We calculated net spin moment per atom, density of states near the Fermi level, surface energy and work function for 10 films with (110) faces. All values come from PBEsol calculations carried out in VASP.

```
crystal       crystal structure    film  net moment per atom (μB)  DOS within 0.2 eV of the Fermi level (states/eV per atom)  surface energy (J/m²)  work function (eV)
CoGe(110)             CsCl type  12.2 Å                     0.287                                                        0.6                  0.799               4.702
CoAg(110)                P4/nmm   5.8 Å                     0.897                                                        0.7                  1.597               4.635
TiAu(110)                  Pmma   6.1 Å                     0.306                                                        1.1                  1.822               4.149
FeCu(110)                P4/mmm   5.2 Å                     1.427                                                        1.1                  2.232               4.563
CoCu2(110)                 C2/m   9.4 Å                     0.526                                                        1.0                  2.246               4.333
Co5Pd(110)               P4/mmm   3.6 Å                     1.577                                                        1.2                  2.522               4.834
FePt2Mo(110)             P4/mmm   3.8 Å                     0.884                                                        0.9                  2.587               4.957
TiVMnCo(110)               P4mm   8.2 Å                     0.000                                                        0.8                  2.600               4.539
Fe3Si(110)                Fm-3m   3.9 Å                     1.627                                                        1.1                  2.602               4.826
MnFe3(110)               P4/mmm   7.8 Å                     2.005                                                        1.2                  3.004               4.959
```

There is a general tendency for a larger net spin moment per atom to go with a higher density of states near the Fermi level. A departure from this pattern is seen for CoAg(110) and TiAu(110). Their net spin moments per atom are 0.897 μB and 0.306 μB, so CoAg(110) has the larger net spin moment per atom, but the densities of states near the Fermi level are 0.7 states/eV per atom and 1.1 states/eV per atom, so the density of states near the Fermi level of CoAg(110) is lower. The 4 crystals that contain iron have a mean net spin moment per atom of 1.486 μB, compared with 0.599 μB for the others. Of all the entries, MnFe3(110) reaches the largest net spin moment per atom and TiVMnCo(110) the smallest, with 2.005 μB and 0.000 μB respectively.